**Crystals of the CsCl type and their calculated Poisson's ratio, lattice parameter a and Drude plasma energy**

For 9 crystals of the CsCl type we calculated the Poisson's ratio, lattice parameter a and Drude plasma energy with PBE, using VASP, and the results are collected in the table below.

| crystal | Poisson's ratio | a (Å) | Drude plasma energy (eV) |
|---|---|---|---|
| AlIr | 0.3080 | 3.0159 | 4.311 |
| CaCd | 0.2550 | 3.8519 | 6.025 |
| MnZn | 0.3455 | 2.9987 | 4.097 |
| AlRh | 0.2985 | 3.0015 | 4.836 |
| AlCo | 0.2469 | 2.8516 | 3.944 |
| LiAg | 0.3556 | 3.1739 | 7.415 |
| LuHg | 0.3214 | 3.6572 | 5.137 |
| ScPt | 0.3558 | 3.3061 | 7.083 |
| TaW | 0.3686 | 3.2432 | 7.927 |

At one end of the range sits TaW, whose Poisson's ratio is 0.3686, and at the other end sits AlCo, with 0.2469. On the whole, crystals with a higher Poisson's ratio also tend to have a higher Drude plasma energy, although the trend is not without exceptions. A counterexample is MnZn, whose Poisson's ratio (0.3455) is higher than that of CaCd (0.2550) but whose Drude plasma energy (4.097 eV) is lower than the value for CaCd (6.025 eV). The mean Poisson's ratio is 0.2845 among the 3 crystals that contain aluminium and 0.3337 among those that do not.